These are my rSCAN results from VASP 6.6.1 for 6 point defects in crystals that contain niobium, listing the distance to the site's neighbours, change in volume per atom and density of states near the Fermi level of each.

```
crystal,crystal structure,defect,mean distance to neighbours (Å),change in volume (%),DOS within 0.4 eV of the Fermi level (states/eV per atom)
NbMoSi2Ge2,Pm,25% In,2.90,4.06,0.46
TiTaNbN3,P-6m2,16.7% Bi,2.39,3.34,0.34
TaNbC2,R-3m,"Zr-doped, cell of 28 atoms",2.28,1.00,0.31
NbSi2C3,P3m1,5.56% B,2.07,0.53,0.27
Hf4Nb2CN5,P-3m1,20% O,2.29,0.28,0.28
ZrNb2,cubic Laves,25% Hf,3.27,-0.46,1.58
```

ZrNb2 with 25% Hf has the highest density of states near the Fermi level in the table at 1.58 states/eV per atom, and NbSi2C3 with 5.56% B has the lowest density of states near the Fermi level at 0.27 states/eV per atom. Crystals with a higher density of states near the Fermi level mostly have a larger distance to the site's neighbours as well, though not in every case. It doesn't hold for every pair. For Zr-doped TaNbC2 I get a density of states near the Fermi level of 0.31 states/eV per atom and a distance to the site's neighbours of 2.28 Å, for Hf4Nb2CN5 with 20% O a density of states near the Fermi level of 0.28 states/eV per atom and a distance to the site's neighbours of 2.29 Å, so Zr-doped TaNbC2 has the higher density of states near the Fermi level but its distance to the site's neighbours is smaller.